# Crystals of space group Pm-3, with electron–phonon coupling constant and formation energy

This table holds calculated electron–phonon coupling constant and formation energy for 6 crystals of space group Pm-3. The method is r2SCAN, and the program is the unnamed code.

| crystal | electron–phonon coupling λ | formation energy (eV/atom) |
|---|---|---|
| Ta7Ir | 0.7 | -0.2601 |
| IrMo7 | 0.8 | -0.0164 |
| CuPtMo6 | 0.6 | 0.0171 |
| IrW7 | 0.7 | 0.0337 |
| TaW7 | 0.3 | 0.1157 |
| W7Mo | 0.2 | 0.1167 |

The electron–phonon coupling constant ranges from 0.2 for W7Mo up to 0.8 for IrMo7. Crystals with a larger electron–phonon coupling constant mostly have a lower formation energy. IrMo7 and Ta7Ir go against this. IrMo7 has the larger electron–phonon coupling constant, 0.8 to 0.7, while its formation energy of -0.0164 eV/atom is higher than the -0.2601 eV/atom of Ta7Ir. The 3 crystals that contain iridium have a mean electron–phonon coupling constant of 0.7. The others average 0.4.